# Calculated effective electron mass and band gap of crystals that contain phosphorus

Listed here are 9 crystals that contain phosphorus together with their effective electron mass and band gap, each calculated with r2SCAN in GPAW 26.7.0. The crystal structures were relaxed beforehand with PBEsol.

| crystal | structure | electron mass (mₑ) | band gap (eV) |
|---|---|---|---|
| RbBa2PCl2 | P-6m2 | 0.42 | 1.58 |
| BPO4 | I-4 | 0.55 | 8.17 |
| Al2AsP | R3m | 0.32 | 1.72 |
| AlInP2 | R3m | 0.34 | 1.68 |
| YPS4 | I-4 | 1.36 | 1.80 |
| AlGa2InP4 | Pm | 0.19 | 1.65 |
| Al5InP6 | P3m1 | 0.34 | 1.38 |
| AlIn2As2P | P3m1 | 0.08 | 1.02 |
| B4SbAsP2 | Pmm2 | 0.30 | 0.78 |

The band gap ranges from 0.78 eV for B4SbAsP2 to 8.17 eV for BPO4. There is a general tendency for the band gap to be larger in crystals whose effective electron mass is larger. RbBa2PCl2 and Al2AsP run against this tendency. RbBa2PCl2 has the larger effective electron mass of the two (0.42 mₑ against 0.32 mₑ), yet its band gap is smaller (1.58 eV against 1.72 eV).

It should be recorded that these results do not show which of the crystals can actually be prepared. Some are known only from calculation.